**Crystals that contain carbon: effective electron mass and band gap**

We calculated the effective electron mass and band gap of 9 crystals that contain carbon with HSE06+D3(BJ), using the unnamed code. The values are collected below. The geometries used here were relaxed with r2SCAN+D3(BJ) in a separate step. Only the mean atomic mass is not a calculated value. It is derived from the formula.

```
crystal         structure  electron mass (mₑ)  mean atomic mass (u)  band gap (eV)
As2H2C9S2Cl2          P-1               2.842                  23.2            1.5
H8SeC13              P2/c               2.031                  11.1            3.1
H2C7S6                P-1               2.514                  18.6            2.0
H8Se3C16       P2_12_12_1               2.989                  16.2            3.3
SnH20Se2C8Cl4      P2_1/c               1.702                  15.3            3.7
Te2C                 Pnma               0.793                  89.1            1.2
PtH12C12N2Cl4         P-1               0.947                  16.8            2.0
Se2C                 Pnma               1.192                  56.7            2.8
CO2                  Pnma               0.746                  14.7            8.5
```

Across the table the effective electron mass ranges from 0.746 mₑ for CO2 to 2.989 mₑ for H8Se3C16. We see no clear link between the effective electron mass and the band gap among these crystals.